Results for films with (0001) faces: mean nearest-neighbour distance and surface energy

In the table, calculated values of the mean nearest-neighbour distance and surface energy are given for 7 films with (0001) faces. The calculations were performed with the chgnet package at the CHGNet 0.3.0+D3(BJ) level.

| crystal | crystal structure | film | mean nearest-neighbour distance (Å) | surface energy (J/m²) |
|---|---|---|---|---|
| Te(0001) | P3_121 | 8.0 Å | 2.87 | 0.2 |
| Ga2Se3(0001) | P6_122 | 6.4 Å | 2.41 | 0.2 |
| In2O3(0001) | R-3c | 4.9 Å | 2.05 | 1.1 |
| LiNbO3(0001) | R-3 | 4.7 Å | 1.90 | 0.5 |
| Ga2O3(0001) | R-3c | 4.5 Å | 1.84 | 0.9 |
| Ge3N4(0001) | P6_3/m | 4.6 Å | 1.81 | 1.7 |
| Si3N4(0001) | P6_3/m | 4.4 Å | 1.68 | 2.6 |

The mean nearest-neighbour distance ranges from 1.68 Å for Si3N4(0001) to 2.87 Å for Te(0001). A tendency is observed for the mean nearest-neighbour distance to be smaller where the surface energy is higher. Not every pair fits. For In2O3(0001) the surface energy is 1.1 J/m² and the mean nearest-neighbour distance is 2.05 Å. For LiNbO3(0001) they are 0.5 J/m² and 1.90 Å. The mean nearest-neighbour distance of In2O3(0001) is larger, although its surface energy is higher.